**Fermi velocities for a set of crystals that contain hafnium**

For this exercise I calculated the Fermi velocities of 14 crystals that contain hafnium with PBEsol, running GPAW, and collected the results in the table below. Before these calculations, I relaxed the crystal structures with a different method, PBE. Only the mean atomic mass is not a calculated result here. The formula determines it.

| crystal | mean Fermi velocity (×10⁵ m/s) | mean atomic mass (u) |
|---|---|---|
| HfAlC2 (R-3m) | 4.618 | 57 |
| HfTi3 (P4/mmm) | 2.747 | 81 |
| HfW (Cmmm) | 4.984 | 181 |
| HfTaC2 (R-3m) | 7.365 | 96 |
| Hf2GeSn (P3m1) | 4.888 | 137 |
| HfTiGe2 (Amm2) | 4.124 | 93 |
| HfNiSi2 (P4/mmm) | 5.106 | 73 |
| Hf2CN (R-3m) | 8.856 | 96 |
| HfTaSi2 (Cmmm) | 5.251 | 104 |
| MgHf2Nb (Pmm2) | 2.151 | 119 |
| HfMoN2 (P4/mmm) | 4.936 | 76 |
| HfMoCN (P3m1) | 3.475 | 75 |
| HfNbC2 (R-3m) | 6.278 | 74 |
| HfMoSi (half-Heusler) | 2.392 | 101 |

Of all entries, Hf2CN has the highest Fermi velocity, at 8.856 ×10⁵ m/s, and MgHf2Nb the lowest, at 2.151 ×10⁵ m/s. In this table, mean atomic mass and Fermi velocity are not related in any clear way. With mean atomic mass values of 75 u and 74 u, HfMoCN and HfNbC2 are hard to tell apart by mean atomic mass. Their Fermi velocity separates them clearly, 3.475 ×10⁵ m/s against 6.278 ×10⁵ m/s.